All density and mean nearest-neighbour distance values for the 14 crystals that contain nitrogen below were calculated in VASP at the r2SCAN level.

\begin{tabular}{lrr}
\hline
crystal & density (g/cm³) & mean nearest-neighbour distance (Å) \\
\hline
Al5Ga3N8 (P1) & 4.394 & 1.8959 \\
Ga3B2P4N (R3m) & 4.080 & 2.0038 \\
Ta2Nb3WC3N3 (P31m) & 11.615 & 2.1896 \\
BaHfN2 (R3m) & 7.206 & 2.1366 \\
Ta2VN3 (P3) & 11.662 & 2.0282 \\
HfTi4N5 (Immm) & 7.313 & 2.1283 \\
ScNbN2O (Cmmm) & 3.695 & 1.9504 \\
SiGe5N8 (Pm) & 4.968 & 1.8045 \\
Nb3MoCN3 (Pmm2) & 8.271 & 2.1602 \\
Al3InN4 (Amm2) & 4.495 & 1.9173 \\
WMo3N4 (P2/m) & 10.919 & 2.1708 \\
Ta2Nb2CN3 (I4/mmm) & 11.527 & 2.1911 \\
Na4P3C4N (Pmm2) & 1.699 & 1.8567 \\
CrMoCN (P-6m2) & 7.875 & 2.0690 \\
\hline
\end{tabular}

Of all the crystals in the table, Ta2VN3 shows the highest density (11.662 g/cm³) and Na4P3C4N the lowest (1.699 g/cm³). In general, a larger mean nearest-neighbour distance goes along with a higher density in this set.

The tendency does not hold for every pair. ScNbN2O has the larger mean nearest-neighbour distance (1.9504 Å against 1.8045 Å for SiGe5N8), yet its density of 3.695 g/cm³ is lower than that of SiGe5N8, at 4.968 g/cm³. Nb3MoCN3 and Ta2VN3 likewise depart from the tendency, since Nb3MoCN3 has the larger mean nearest-neighbour distance (2.1602 Å versus 2.0282 Å) while its density of 8.271 g/cm³ is lower than the 11.662 g/cm³ found for Ta2VN3. Taken separately, the 3 crystals that contain tantalum average 11.601 g/cm³ in density, and the rest average 5.901 g/cm³.